Calculated values: band gap on the k-point mesh and formation energy of crystals of space group Cmmm that contain fluorine

The table lists the calculated band gap on the k-point mesh and formation energy of 9 crystals of space group Cmmm that contain fluorine, obtained with PBE+U in VASP. Gaps under 0.1 eV are given as zero.

```json
[
  {"crystal": "Rb4Mg3NiF12", "gap on the k-point mesh (eV)": 5.2, "formation energy (eV/atom)": -3.31},
  {"crystal": "NaV2F7", "gap on the k-point mesh (eV)": 2.8, "formation energy (eV/atom)": -3.15},
  {"crystal": "K3MgFe2F9", "gap on the k-point mesh (eV)": 3.5, "formation energy (eV/atom)": -3.06},
  {"crystal": "NaFe2F7", "gap on the k-point mesh (eV)": 3.5, "formation energy (eV/atom)": -2.68},
  {"crystal": "LiCr2Cu3F12", "gap on the k-point mesh (eV)": 0.0, "formation energy (eV/atom)": -2.45},
  {"crystal": "LiFe5O4F8", "gap on the k-point mesh (eV)": 2.4, "formation energy (eV/atom)": -2.37},
  {"crystal": "CsNi2F7", "gap on the k-point mesh (eV)": 1.7, "formation energy (eV/atom)": -2.07},
  {"crystal": "NiAuF4", "gap on the k-point mesh (eV)": 0.0, "formation energy (eV/atom)": -1.62},
  {"crystal": "KNi4O5F", "gap on the k-point mesh (eV)": 0.0, "formation energy (eV/atom)": -1.03}
]
```

The crystals with a higher formation energy mostly have a smaller band gap on the k-point mesh. One exception is CsNi2F7, whose formation energy (−2.07 eV/atom) is higher than that of LiCr2Cu3F12 (−2.45 eV/atom) while its band gap on the k-point mesh (1.7 eV) is larger than that of LiCr2Cu3F12 (0.0 eV).